For 9 crystals of space group I-42d that contain selenium, the table lists lattice parameter c, density and mean nearest-neighbour distance. These are calculated values, obtained with PET-MAD-S 1.6+D3(BJ) in UPET 0.3.1. I worked out the mean atomic mass from each formula, so it isn't a product of the calculations.

| crystal | c (Å) | mean atomic mass (u) | density (g/cm³) | mean nearest-neighbour distance (Å) |
|---|---|---|---|---|
| CuBSe2 | 9.558 | 58 | 5.8 | 2.15 |
| AlCuSe2 | 10.961 | 62 | 4.9 | 2.40 |
| GeSe2 | 9.676 | 77 | 4.7 | 2.37 |
| AlAgSe2 | 10.858 | 73 | 5.0 | 2.45 |
| GaCuSe2 | 11.026 | 73 | 5.6 | 2.40 |
| GaAgSe2 | 10.869 | 84 | 5.7 | 2.47 |
| SiSe2 | 9.239 | 62 | 4.1 | 2.29 |
| InCuSe2 | 11.624 | 84 | 5.8 | 2.46 |
| InAgSe2 | 11.735 | 95 | 5.7 | 2.61 |

On the whole, crystals with a larger mean nearest-neighbour distance also have a larger lattice parameter c, though not without exceptions. GaAgSe2 goes against this: its mean nearest-neighbour distance is larger than that of GaCuSe2 (2.47 Å against 2.40 Å), yet its lattice parameter c is smaller (10.869 Å against 11.026 Å).

The 3 crystals that contain silver have a mean lattice parameter c of 11.154 Å, compared with 10.347 Å for the rest. InAgSe2 has the largest lattice parameter c in the table, at 11.735 Å, and SiSe2 the smallest, at 9.239 Å. Replacing one element by the next one down its group raises the lattice parameter c at each step: AlCuSe2 10.961 Å, GaCuSe2 11.026 Å, InCuSe2 11.624 Å.